Reading a table of lattice parameter b and density for crystals of space group P2_1/m that contain selenium

Each row of the table is one of 15 crystals of space group P2_1/m that contain selenium, and the columns give the lattice parameter b and density. These values were obtained by calculation with PBE+D3(BJ) in GPAW 26.7.0.

```
crystal    b (Å)  density (g/cm³)
Mo2SeS3    3.179            5.674
Mo2Se3S    3.243            6.673
W2TeSe3    3.330            9.661
TiSeS      3.421            4.552
MoSnSe4    3.577            6.526
HfSeS      3.664            6.959
Al2SeS     3.671            2.973
ZrSeS      3.681            4.848
Sn2SeS3    3.708            4.923
ZrSe3      3.721            5.924
ZrHfSe4    3.734            6.680
Ga2SeS     3.740            4.654
SnSeS      3.753            5.302
CuSbSe2    4.000            6.291
BiSbSe2I2  4.157            6.551
```

It is worth checking whether lattice parameter b and density are related. In this table they show no clear connection. If we take only the crystals that contain molybdenum, there are 3 of them, and their mean lattice parameter b is 3.333 Å. The remaining ones come to 3.715 Å.